## Crystals of space group P4/mmm compared by Drude plasma energy, density and basal-plane product of resistivity and mean free path

Below are 8 crystals of space group P4/mmm. The Drude plasma energy, density and basal-plane product of resistivity and mean free path shown for them are optB86b-vdW results from VASP 6.6.1. The mean atomic mass is not a calculated result. It follows directly from the formula.

| crystal | Drude plasma energy (eV) | density (g/cm³) | basal-plane product of resistivity and mean free path (×10⁻¹⁶ Ω m²) | mean atomic mass (u) |
|---|---|---|---|---|
| NbIr | 7.811 | 14.942 | 5.67 | 143 |
| CuIr | 7.381 | 16.042 | 4.02 | 128 |
| AgPt | 6.768 | 15.590 | 6.94 | 151 |
| NiW | 6.482 | 15.338 | 5.37 | 121 |
| AlRu2Si | 6.473 | 8.282 | 8.91 | 64 |
| AgRh | 6.407 | 11.345 | 5.38 | 105 |
| ZnNi | 6.341 | 8.733 | 13.15 | 62 |
| NiCu | 5.808 | 9.177 | 5.95 | 61 |

The basal-plane product of resistivity and mean free path and the density tend to go opposite ways. A larger basal-plane product of resistivity and mean free path usually comes with a lower density. There can be exceptions. Compare AgPt with AgRh. The basal-plane product of resistivity and mean free path is 6.94 ×10⁻¹⁶ Ω m² for AgPt and 5.38 ×10⁻¹⁶ Ω m² for AgRh. The density is 15.590 g/cm³ for AgPt and 11.345 g/cm³ for AgRh. So here the trend breaks, since the density of AgPt is higher.

Compare NiW and AgRh. Their basal-plane product of resistivity and mean free path is nearly the same, 5.37 ×10⁻¹⁶ Ω m² and 5.38 ×10⁻¹⁶ Ω m². Their density is clearly different, 15.338 g/cm³ and 11.345 g/cm³. ZnNi has the largest basal-plane product of resistivity and mean free path here, 13.15 ×10⁻¹⁶ Ω m². CuIr has the smallest, 4.02 ×10⁻¹⁶ Ω m².